The data set contains 7 crystals that contain palladium. For each, the maximum atomic spin moment and Fermi velocity were calculated with revPBE, using SIESTA 5.4.2. The geometries used here were obtained from an earlier relaxation with PBE.

| crystal | max. spin moment of an atom (μB) | mean Fermi velocity (×10⁵ m/s) |
|---|---|---|
| CoNiPd2 (Cm) | 2.01 | 2.5 |
| VPd2Pb (Heusler) | 2.49 | 2.9 |
| CoPd2Pt (Cm) | 2.12 | 2.9 |
| FeCoPd2 (Cm) | 3.10 | 3.2 |
| MnCoPd2 (Cm) | 3.87 | 3.3 |
| FePd (R-3m) | 2.96 | 3.7 |
| FePdPt (P3m1) | 3.12 | 4.6 |

Values of the maximum atomic spin moment lie between 2.01 μB, for CoNiPd2, and 3.87 μB, for MnCoPd2. Across the table, the maximum atomic spin moment mostly rises with the Fermi velocity, though not in every case. FePd and FeCoPd2 run against the tendency: with a Fermi velocity of 3.7 ×10⁵ m/s against 3.2 ×10⁵ m/s, FePd has the higher Fermi velocity, whereas its maximum atomic spin moment, 2.96 μB against 3.10 μB, is smaller.